## Films that contain yttrium compared by surface energy, ionisation energy, electron affinity and minimum direct gap

Each row is one of 9 films that contain yttrium. The columns give surface energy, ionisation energy, electron affinity and minimum direct gap. Every value was calculated with PBEsol, using the unnamed code.

```
crystal	crystal structure	film	surface energy (J/m²)	ionisation energy (eV)	electron affinity (eV)	minimum direct gap (eV)
YSc3InN5(110)	I4mm	6.9 Å	1.089	3.576	2.7	0.9
Y2Si2O7(110)	C2/m	16.1 Å	1.044	6.372	2.1	4.3
LaLuY2O6(11-20)	P3m1	3.7 Å	1.133	4.537	1.7	3.0
YScInN3(11-20)	P3m1	8.3 Å	2.210	3.605	2.8	0.8
Y2O3(100)	C2/m	18.2 Å	1.223	5.231	1.6	3.7
YS2(010)	C2/m	4.3 Å	0.662	5.456	3.4	2.2
Y2ZnNiO6(11-20)	R-3	8.1 Å	1.228	6.208	5.9	0.3
YSc2InN4(100)	I-4m2	6.9 Å	1.080	3.763	2.9	0.9
KYF4(11-20)	R-3m	10.1 Å	0.437	7.652	1.1	6.5
```

At the top of the surface energy range is YScInN3(11-20), with 2.210 J/m². At the bottom is KYF4(11-20), with 0.437 J/m². The minimum direct gap and the surface energy tend to move in opposite directions. Crystals with a larger minimum direct gap mostly have a lower surface energy. Not every pair fits. For Y2O3(100), the minimum direct gap is 3.7 eV, larger than the 0.9 eV of YSc2InN4(100). Its surface energy of 1.223 J/m² is higher than the 1.080 J/m² of YSc2InN4(100). Of the crystals listed, 3 contain indium. On average, their surface energy is 1.460 J/m². For the others it is 0.955 J/m².